### Films that contain rubidium: electron affinity, minimum direct gap and ionisation energy

Data: electron affinity, minimum direct gap and ionisation energy of 6 films that contain rubidium, each value calculated in VASP with HSEsol. The crystal structures had been relaxed with PBEsol beforehand.

| crystal | crystal structure | film | electron affinity (eV) | minimum direct gap (eV) | ionisation energy (eV) |
|---|---|---|---|---|---|
| Rb2Ag5Br7(110) | – | 14 Å, Rb at the surface | 0.99 | 2.05 | 2.8 |
| Cs2RbIn3Te6(101) | – | 8 Å, Cs at the surface | 2.93 | 2.25 | 5.0 |
| RbInTe2(101) | – | 8 Å, Rb at the surface | 3.08 | 2.23 | 5.2 |
| RbK2In3Te6(101) | – | 8 Å, K at the surface | 3.22 | 2.20 | 5.3 |
| RbHfAgTe3(010) | P2_1/m | 4.2 Å | 3.54 | 2.23 | 5.8 |
| RbIn3Au2Te6(101) | – | 8 Å, Au at the surface | 3.94 | 2.03 | 5.8 |

A larger electron affinity generally goes with a higher ionisation energy.